### Crystals that contain cadmium and their calculated band gaps

For 7 crystals that contain cadmium, we calculated the band gaps with LDA, using CP2K. The results are collected in the table below. The crystal structures had been relaxed with r2SCAN before these calculations. The column for the mean atomic mass is derived from the formula rather than from the calculations.

<table>
<tr><th>crystal</th><th>structure</th><th>band gap (eV)</th><th>mean atomic mass (u)</th></tr>
<tr><td>MgCdO2</td><td>P4/nmm</td><td>0.6</td><td>42.18</td></tr>
<tr><td>CdGeO3</td><td>R-3</td><td>1.5</td><td>46.61</td></tr>
<tr><td>ScAlCd4O7</td><td>P6_3/mmc</td><td>0.3</td><td>48.74</td></tr>
<tr><td>AlInCd2O5</td><td>P6_3/mmc</td><td>0.2</td><td>49.62</td></tr>
<tr><td>CdCu2SiTe4</td><td>Aem2</td><td>0.0</td><td>97.25</td></tr>
<tr><td>YCd</td><td>CsCl type</td><td>0.0</td><td>100.66</td></tr>
<tr><td>LaCd</td><td>CsCl type</td><td>0.0</td><td>125.66</td></tr>
</table>

Crystals with a larger band gap tend to have a lower mean atomic mass, although the trend is not strict. An example that departs from the trend is CdGeO3. Its band gap of 1.5 eV lies above the 0.6 eV of MgCdO2, yet its mean atomic mass is higher: 46.61 u against 42.18 u. A mean band gap of 0.7 eV is found for the 4 crystals that contain oxygen, compared with 0.0 eV for the rest.

The band gaps obtained with LDA are, as a rule, smaller than measured band gaps.